## Crystals that contain barium: minimum direct gaps

The numbers below are calculated, not measured: minimum direct gaps for 17 crystals that contain barium, obtained with SCAN in VASP. The crystal structures were relaxed beforehand with PBE, not with the method used for these values. The mean atomic mass is listed for reference. It is fixed by the composition, not computed.

| crystal | minimum direct gap (eV) | mean atomic mass (u) |
|---|---|---|
| BaZrAl2O6 (P4/mmm) | 2.51 | 37.9 |
| Ba2SrTi3O9 (P4mm) | 2.73 | 43.3 |
| Ba2Ti2SO5 (Pmm2) | 2.07 | 48.2 |
| BaSrZr2O6 (P4/mmm) | 4.05 | 50.3 |
| Ba2ScNbO6 (Amm2) | 2.16 | 50.9 |
| Ba2SrZr3O9 (P4/mmm) | 3.98 | 52.0 |
| BaTi2PbO6 (Fm-3m) | 2.16 | 53.6 |
| BaCu2O2 (I4_1/amd) | 1.70 | 59.3 |
| Ba2LaNbO6 (C2/m) | 3.61 | 60.2 |
| Ba2TiPbO6 (P4/mmm) | 1.09 | 62.6 |
| Ba2ZrHfO6 (Fm-3m) | 3.78 | 64.0 |
| BaSrHf2O6 (Fm-3m) | 4.10 | 67.8 |
| BaHf2SnO6 (P4/mmm) | 3.48 | 70.9 |
| BaSnO2 (R3m) | 2.62 | 72.0 |
| Ba2Hf2SO5 (Pmmm) | 2.79 | 74.4 |
| Ba2HfPbO6 (P4/mmm) | 0.79 | 75.6 |
| Ba3WS6 (Fm-3m) | 0.36 | 78.8 |

Of all the entries, Ba3WS6 has the smallest minimum direct gap (0.36 eV), while BaSrHf2O6 has the largest (4.10 eV). There is no clear trend linking mean atomic mass and minimum direct gap among the entries here. If you take the 3 entries that contain lead, their minimum direct gap averages 1.35 eV. For the others the average is 2.85 eV.